Below are 9 films with (10-10) faces with their surface energy and mean nearest-neighbour distance, all computed with PBEsol using the unnamed code.

```
crystal	crystal structure	film	surface energy (J/m²)	mean nearest-neighbour distance (Å)
FeSn(10-10)	P6/mmm	7.5 Å	1.39	2.587
Sn3Te2S(10-10)	P-3m1	15.0 Å	0.38	2.885
Al4NiIr2Ru(10-10)	R-3m	6.0 Å	2.54	2.464
Ca3Ag3SbAs2(10-10)	P-62m	6.2 Å	1.03	2.732
NiCu(10-10)	R-3m	4.3 Å	2.33	2.367
Nb2AlC(10-10)	P6_3/mmc	13.4 Å	3.11	2.307
Zr2InC(10-10)	P6_3/mmc	14.4 Å	2.39	2.464
ScCuSi(10-10)	P-62m	11.0 Å	2.03	2.531
Zr6GeBi2(10-10)	P-62m	6.6 Å	1.41	2.791
```

The surface energy is highest for Nb2AlC(10-10) (3.11 J/m²) and lowest for Sn3Te2S(10-10) (0.38 J/m²). Sorting by mean nearest-neighbour distance roughly reverses the order by surface energy, with lower surface energies mostly among crystals of larger mean nearest-neighbour distance. An exception: Al4NiIr2Ru(10-10) has a larger mean nearest-neighbour distance than NiCu(10-10) (2.464 Å against 2.367 Å), yet its surface energy is higher (2.54 J/m² against 2.33 J/m²).